**Calculated mean nearest-neighbour distance and surface energy of films that contain tellurium**

This table contains the mean nearest-neighbour distance and surface energy of 17 films that contain tellurium. All values were obtained from calculations with PET-OMat-S in UPET.

```
crystal           crystal structure    film  mean nearest-neighbour distance (Å)  surface energy (J/m²)
Rh3Te2(100)                    Cmcm   5.5 Å                               2.6037                    0.8
Sc5GeTe4(100)                  I4/m  18.2 Å                               2.7712                    0.6
SrTe(110)                 rock salt  18.7 Å                               3.3007                    0.6
MnFeTe2(11-20)                P-3m1   8.3 Å                               2.6033                    0.5
Pb4TeSeS2(100)                 C2/m  21.1 Å                               2.9030                    0.4
Mg3Te2S(11-20)                P-3m1   8.0 Å                               2.6067                    0.4
SnPb3Te2Se2(100)               C2/m   7.2 Å                               2.9800                    0.3
Ge2TeSe(010)                     Cm  12.1 Å                               2.6472                    0.3
MgZnCdTe3(11-20)               P3m1   9.1 Å                               2.7194                    0.2
MnCdTe2(100)                 Pmn2_1   4.6 Å                               2.7165                    0.2
Cd5Te4S(11-20)                  R3m   6.8 Å                               2.7309                    0.2
Ge4SnTe4S(11-20)                R3m   8.4 Å                               2.7286                    0.2
Sc2GeTe2Se2(010)               Imm2  14.2 Å                               2.6949                    0.2
ZnCd2Te2Se(010)                Imm2   4.4 Å                               2.6356                    0.2
MgZn2Hg2Te5(100)              I-4m2   4.5 Å                               2.6838                    0.1
KInTe2(101)                  I4/mcm   5.7 Å                               3.0281                    0.1
ZrWTe8(100)                    P422  19.4 Å                               2.8730                    0.1
```

There is no evident relation in this table between the surface energy of a crystal and its mean nearest-neighbour distance. Of the crystals in the table, SrTe(110) has the largest mean nearest-neighbour distance (3.3007 Å) and MnFeTe2(11-20) the smallest (2.6033 Å).